Crystals of space group P4/m: minimum direct gaps

We calculated the minimum direct gaps of 11 crystals of space group P4/m. The method was HSE06@PBE. The calculations ran in GPAW. The crystal structures were relaxed beforehand with PBE. Note the difference between the columns. The mean atomic mass follows from the formula, not from the calculations.

| crystal | mean atomic mass (u) | minimum direct gap (eV) |
|---|---|---|
| Cs2CdSnI6 | 126 | 2.070 |
| KNa2SbI6 | 97 | 0.901 |
| Li2SnPbI6 | 110 | 1.503 |
| Li2TaNbO6 | 38 | 4.227 |
| Tl12Br8NF | 142 | 1.685 |
| TaNbAg2O6 | 59 | 3.298 |
| Na2LiSbI6 | 94 | 0.622 |
| Na2TaNbO6 | 42 | 4.100 |
| Li2TaPO6 | 32 | 4.630 |
| MoTe3O12 | 42 | 2.007 |
| Sr2ZrSnO6 | 48 | 5.377 |

Compare the minimum direct gap with the mean atomic mass. Where the minimum direct gap is larger, the mean atomic mass tends to be lower. An exception is Cs2CdSnI6. Its minimum direct gap of 2.070 eV is larger than the 0.622 eV of Na2LiSbI6. Its mean atomic mass of 126 u is higher than the 94 u of Na2LiSbI6. 6 crystals in the table contain oxygen. Their mean minimum direct gap is 3.940 eV. The mean for the others is 1.356 eV. No crystal in the table has a minimum direct gap above that of Sr2ZrSnO6, which is 5.377 eV. No crystal has one below that of Na2LiSbI6, which is 0.622 eV.